### On the formation energy, lattice parameter a and maximum atomic spin moment of crystals with the cubic perovskite structure

The following table gives the formation energy, lattice parameter a and maximum atomic spin moment of 7 crystals with the cubic perovskite structure. Every value in it was calculated with PBEsol in VASP 6.6.1.

| crystal | formation energy (eV/atom) | a (Å) | max. spin moment of an atom (μB) |
|---|---|---|---|
| PrCrSe3 | -0.847 | 4.80 | 2.7 |
| PrCrS3 | -1.140 | 4.55 | 2.5 |
| CsMoH3 | 0.452 | 4.10 | 2.5 |
| RbMnH3 | 0.074 | 3.98 | 4.1 |
| VClF3 | -1.872 | 3.92 | 1.7 |
| KCrH3 | 0.017 | 3.85 | 3.6 |
| PrCrO3 | -2.738 | 3.80 | 2.4 |

The maximum atomic spin moment ranges from 1.7 μB for VClF3 up to 4.1 μB for RbMnH3. Where the formation energy is higher, the maximum atomic spin moment is mostly larger as well.

Compare CsMoH3 and KCrH3. The formation energy is 0.452 eV/atom for CsMoH3 and 0.017 eV/atom for KCrH3, the maximum atomic spin moment 2.5 μB and 3.6 μB. Here the crystal with the higher formation energy has the smaller maximum atomic spin moment, contrary to the trend. Down the group, the maximum atomic spin moment goes up without a break: PrCrO3 2.4 μB, PrCrS3 2.5 μB, PrCrSe3 2.7 μB.